Computed volumes per atom for crystals of three elements

Using PBEsol in the unnamed plane-wave code, we computed the volumes per atom of 6 crystals of three elements. The table summarizes what came out. The mean atomic mass follows from the formula, so it does not depend on the method used.

```
crystal   structure  mean atomic mass (u)  volume per atom (Å³)
NiPbO2         Cmcm                    74                14.562
Ga3AlN4       P-43m                    37                11.147
In3AsP2       I-4m2                    80                26.285
Zn6Te5Se       C2/m                    92                21.962
Fe2Mo2N      P4/mmm                    64                11.309
GePbAs2       I-42d                   107                25.278
```

Of the crystals listed, In3AsP2 has the largest volume per atom (26.285 Å³) and Ga3AlN4 has the smallest volume per atom (11.147 Å³). Sorting by volume per atom and by mean atomic mass gives broadly similar orders, since crystals with a larger volume per atom tend to have a higher mean atomic mass. When In3AsP2 and Zn6Te5Se are compared, the tendency is reversed: In3AsP2 has the larger volume per atom, 26.285 Å³ against 21.962 Å³, yet its mean atomic mass is lower, 80 u against 92 u.